Computed values of volume per atom and minimum optical phonon frequency for crystals with the half-Heusler structure

Calculations with r2SCAN in GPAW yield the volume per atom and minimum optical phonon frequency of 8 crystals with the half-Heusler structure, which the table collects. Only the mean atomic mass comes from the formula. It is not an outcome of the calculations.

<table>
<tr><th>crystal</th><th>mean atomic mass (u)</th><th>volume per atom (Å³)</th><th>min. optical phonon at Γ (cm⁻¹)</th></tr>
<tr><td>ZrNiSn</td><td>89.5</td><td>19.0</td><td>197</td></tr>
<tr><td>LiAlSi</td><td>20.7</td><td>17.3</td><td>354</td></tr>
<tr><td>AlAgGe</td><td>69.2</td><td>19.4</td><td>105</td></tr>
<tr><td>MgAuSb</td><td>114.3</td><td>22.7</td><td>120</td></tr>
<tr><td>TiNiGe</td><td>59.7</td><td>14.8</td><td>246</td></tr>
<tr><td>LiMgHg</td><td>77.3</td><td>21.3</td><td>126</td></tr>
<tr><td>LuNiBi</td><td>147.5</td><td>21.4</td><td>132</td></tr>
<tr><td>LiAgTe</td><td>80.8</td><td>22.9</td><td>113</td></tr>
</table>

Of the crystals in the table, LiAlSi has the highest minimum optical phonon frequency, 354 cm⁻¹, and AlAgGe the lowest minimum optical phonon frequency, 105 cm⁻¹. A higher minimum optical phonon frequency is, for the most part, accompanied by a smaller volume per atom. MgAuSb and AlAgGe go against this tendency: MgAuSb has the higher minimum optical phonon frequency of the two (120 cm⁻¹ against 105 cm⁻¹), yet its volume per atom, 22.7 Å³, is larger than that of AlAgGe, 19.4 Å³.